### The volume per atom and density of crystals of space group P2_1/m

For 17 crystals of space group P2_1/m, the table gives the volume per atom and density. The values come from calculations with PBE, carried out in VASP. No calculation enters the mean atomic mass. It is derived from the formula of each crystal.

| crystal | mean atomic mass (u) | volume per atom (Å³) | density (g/cm³) |
|---|---|---|---|
| BN | 12 | 7.57 | 2.7 |
| Si | 28 | 16.26 | 2.9 |
| MgS | 28 | 17.87 | 2.6 |
| Ca3TiN3 | 30 | 16.77 | 3.0 |
| P | 31 | 14.67 | 3.5 |
| Na2SrO2 | 33 | 15.63 | 3.5 |
| RbHO | 34 | 18.09 | 3.1 |
| ScS | 39 | 17.81 | 3.6 |
| Si2Ge | 43 | 17.52 | 4.1 |
| Cu2Mo | 74 | 13.71 | 9.0 |
| YTaP2 | 83 | 19.53 | 7.1 |
| Ge2Sb2Se | 94 | 28.00 | 5.5 |
| PtMoGe4 | 97 | 17.05 | 9.4 |
| Ag | 108 | 17.80 | 10.1 |
| InSb | 118 | 28.71 | 6.8 |
| PtICl | 119 | 28.18 | 7.0 |
| Sb | 122 | 30.05 | 6.7 |

On the whole, the crystals with the larger volume per atom are also those with the higher mean atomic mass. Compare MgS with Cu2Mo. The volume per atom is 17.87 Å³ for MgS and 13.71 Å³ for Cu2Mo. The mean atomic mass, however, is 28 u for MgS and 74 u for Cu2Mo, so it is lower for MgS.